# Elastic constant C33 and longitudinal speed of sound of crystals of space group P-6

We calculate the elastic constant C33 and longitudinal speed of sound of 15 crystals of space group P-6 with PET-MAD-S 1.6, using UPET, and collect the results below. Whether all of these crystals can be made lies outside what these calculations show, and some of them exist only on paper.

| crystal | C33 (GPa) | longitudinal speed of sound (km/s) |
|---|---|---|
| GaPt6SiGe | 197.40 | 3.7 |
| Ca3Ag3BiP2 | 106.80 | 4.2 |
| Pd6SiGe2 | 156.68 | 4.5 |
| Ca3Ag3SbP2 | 111.87 | 4.5 |
| Pd6Si2Ge | 165.76 | 4.7 |
| HfWN2 | 576.28 | 5.9 |
| Ta5VN6 | 619.54 | 6.1 |
| TaVC2 | 564.57 | 6.4 |
| Ta2NbN3 | 597.88 | 6.4 |
| TaMoC2 | 669.78 | 6.6 |
| ZrWN2 | 557.67 | 6.7 |
| TaNbVN3 | 581.80 | 7.1 |
| Ta2NbV3N6 | 684.38 | 7.9 |
| TaNb2V3N6 | 650.69 | 8.3 |
| NbVN2 | 635.50 | 8.9 |

Ta2NbV3N6 tops the table in elastic constant C33 with 684.38 GPa. Ca3Ag3BiP2 sits at the bottom with 106.80 GPa. In general, where the longitudinal speed of sound is higher, the elastic constant C33 is higher too. Compare ZrWN2 and Ta5VN6. The longitudinal speed of sound of ZrWN2 is higher, 6.7 km/s against 6.1 km/s, yet its elastic constant C33 of 557.67 GPa is lower than the 619.54 GPa of Ta5VN6. For the 3 crystals that contain germanium, the elastic constant C33 averages 173.28 GPa. The rest average 529.73 GPa.